This table gives ionisation energy, maximum atomic spin moment and electron affinity for 7 films that contain oxygen. The values are not measured. They were calculated with r2SCAN, using the unnamed code. The structures used here are not relaxed with the same method. They were relaxed earlier with PBE.

\begin{tabular}{lrrrrr}
\hline
crystal & crystal structure & film & ionisation energy (eV) & max. spin moment of an atom (μB) & electron affinity (eV) \\
\hline
Cu2P2O7(110) & C2/m & 15.6 Å & 6.7 & 0.733 & 6.2 \\
Zn4NiO5(10-10) & – & 14 Å, Ni at the surface & 5.7 & 1.517 & 4.6 \\
La2AlFeO6(11-20) & R-3 & 11.1 Å & 5.5 & 3.899 & 4.1 \\
Mg3Zn4Co2O9(010) & – & 15 Å, Co at the surface & 5.3 & 2.378 & 4.6 \\
TiVO4(100) & Pmn2\_1 & 5.8 Å & 5.0 & 0.815 & 4.7 \\
MgCoO2(100) & Pmn2\_1 & 6.6 Å & 4.1 & 2.412 & 3.2 \\
NaFeO2(11-20) & R-3m & 4.6 Å & 3.6 & 3.393 & 3.5 \\
\hline
\end{tabular}

The maximum atomic spin moment is largest for La2AlFeO6(11-20), at 3.899 μB, and smallest for Cu2P2O7(110), at 0.733 μB. Crystals with a larger maximum atomic spin moment mostly have a smaller electron affinity. This is a tendency, not a strict rule. The tendency does not hold for La2AlFeO6(11-20) and MgCoO2(100). For La2AlFeO6(11-20), the maximum atomic spin moment is 3.899 μB and the electron affinity is 4.1 eV. For MgCoO2(100), they are 2.412 μB and 3.2 eV. So La2AlFeO6(11-20) has the larger maximum atomic spin moment but the larger electron affinity. For Mg3Zn4Co2O9(010) and MgCoO2(100), the maximum atomic spin moment is 2.378 μB and 2.412 μB, respectively, which is nearly the same. The electron affinity is 4.6 eV and 3.2 eV, which is clearly different.